## Minimum direct gaps for a set of crystals that contain sulfur

Table 1 lists the minimum direct gaps of 9 crystals that contain sulfur, calculated at the LDA level with GPAW. The crystal structures used here had previously been relaxed with r2SCAN. Mean atomic masses were taken from the formulas and are not results of the calculations.

```
crystal,mean atomic mass (u),minimum direct gap (eV)
KYS2 (R-3m),48.0,2.85
SnS (Pnma),75.4,1.13
AlInS3 (R-3),47.6,1.44
CdPbS2 (P3m1),95.9,1.72
SiS2 (C222_1),30.7,2.57
Li3PS4 (I-42m),22.5,2.71
CaSO4 (Cmcm),22.7,6.49
Zn3Pb3Te5S (P3m1),124.0,1.17
TaCuS3 (Pnma),68.1,0.45
```

Across the table, minimum direct gap and mean atomic mass broadly move in opposite directions. One departure from this trend involves KYS2 and SiS2: although the minimum direct gap of KYS2 is larger (2.85 eV versus 2.57 eV), its mean atomic mass, 48.0 u, is higher than that of SiS2, 30.7 u. A further exception is CdPbS2 compared with TaCuS3: its minimum direct gap is larger (1.72 eV against 0.45 eV), yet its mean atomic mass is higher (95.9 u against 68.1 u). Among the crystals listed, the largest minimum direct gap is found for CaSO4, at 6.49 eV, while TaCuS3 has the smallest, at 0.45 eV.